# Calculated surface energy, band gap and ionisation energy of films that contain zinc

Each row of the table is one of 10 films that contain zinc. The surface energy, band gap and ionisation energy are given for each. The calculations used PBE and were run in GPAW 26.7.0.

| crystal | crystal structure | film | surface energy (J/m²) | band gap (eV) | ionisation energy (eV) |
|---|---|---|---|---|---|
| ZnBi(001) | Pbca | 8.5 Å | 0.1 | 0.254 | 4.114 |
| ZnSiBi2(11-20) | R3m | 4.5 Å | 0.3 | 0.456 | 4.615 |
| ZnSiN2(11-20) | R3m | 4.6 Å | 1.3 | 1.036 | 5.545 |
| MgZnO2(11-20) | R-3m | 6.1 Å | 1.6 | 1.042 | 4.929 |
| ZnCd2Se3(100) | I-4m2 | 8.5 Å | 0.3 | 1.409 | 5.673 |
| Zn2CdSe3(010) | Imm2 | 6.2 Å | 0.3 | 1.685 | 5.752 |
| ZnHgSeS(11-20) | P3m1 | 4.1 Å | 0.1 | 2.057 | 5.988 |
| Zn4SeS3(010) | Cm | 7.8 Å | 0.4 | 2.261 | 5.998 |
| MgZn3Se2S2(11-20) | P3m1 | 8.0 Å | 0.3 | 2.331 | 5.980 |
| Mg2ZnO3(010) | Immm | 8.5 Å | 0.8 | 2.413 | 5.054 |

A rough rule holds in this set. A larger band gap tends to come with a higher ionisation energy. Treat it as a tendency only. The trend does not hold for every pair. Compare Mg2ZnO3(010) with Zn2CdSe3(010). The band gap of Mg2ZnO3(010) is 2.413 eV, that of Zn2CdSe3(010) is 1.685 eV. But the ionisation energy of Mg2ZnO3(010) is lower, at 5.054 eV against 5.752 eV. The mean ionisation energy is 5.878 eV for the 5 crystals that contain selenium. It is 4.851 eV for the others in the table. For Zn4SeS3(010) the ionisation energy is 5.998 eV. No crystal in the table goes above that. For ZnBi(001) it is 4.114 eV, and none goes below.